**Crystals that contain oxygen and their calculated band gap, shear modulus, bulk modulus and mean nearest-neighbour distance**

Calculations with LDA in GPAW have given us the band gap, shear modulus, bulk modulus and mean nearest-neighbour distance of 6 crystals that contain oxygen, which are set out in the table below.

| crystal | band gap (eV) | shear modulus (GPa) | bulk modulus (GPa) | mean nearest-neighbour distance (Å) |
|---|---|---|---|---|
| SbAsO4 (I4_1/a) | 2.059 | 17.28 | 154.9 | 1.8198 |
| MgO (Pm-3n) | 2.873 | 34.01 | 104.6 | 1.9543 |
| Ba2TaSbO6 (Fm-3m) | 1.628 | 63.11 | 153.1 | 2.1958 |
| CaO (rock salt) | 3.495 | 86.37 | 128.1 | 2.3596 |
| KScTi2O6 (Fm-3m) | 1.190 | 109.53 | 209.5 | 2.0568 |
| V2CO (R-3m) | 0.000 | 136.87 | 291.9 | 2.0157 |

Among these crystals, CaO has the largest band gap, at 3.495 eV, while V2CO has the smallest, at 0.000 eV. In most cases, the crystals whose bulk modulus is higher are those whose band gap is smaller. This tendency does not hold everywhere. SbAsO4 has a higher bulk modulus than Ba2TaSbO6 (154.9 GPa against 153.1 GPa), yet its band gap of 2.059 eV is larger than the 1.628 eV of Ba2TaSbO6.